## Crystals of space group P-42_1m that contain oxygen: mean nearest-neighbour distance and density

For 7 crystals of space group P-42_1m that contain oxygen, the mean nearest-neighbour distance and density were calculated with CHGNet 0.3.0 using the chgnet package. The results are collected in the following table. The mean atomic mass is derived from the formula alone and does not come from the calculations.

| crystal | mean atomic mass (u) | mean nearest-neighbour distance (Å) | density (g/cm³) |
|---|---|---|---|
| AlPO4 | 20 | 1.74 | 4.111 |
| SiGeO4 | 27 | 1.80 | 5.149 |
| NbVO4 | 35 | 1.98 | 4.969 |
| SnSiO4 | 35 | 1.84 | 5.750 |
| HfTiO4 | 48 | 2.00 | 6.887 |
| TaNbO4 | 56 | 2.02 | 7.691 |
| IrWO4 | 73 | 2.02 | 10.518 |

A higher mean atomic mass generally goes together with a larger mean nearest-neighbour distance in this table.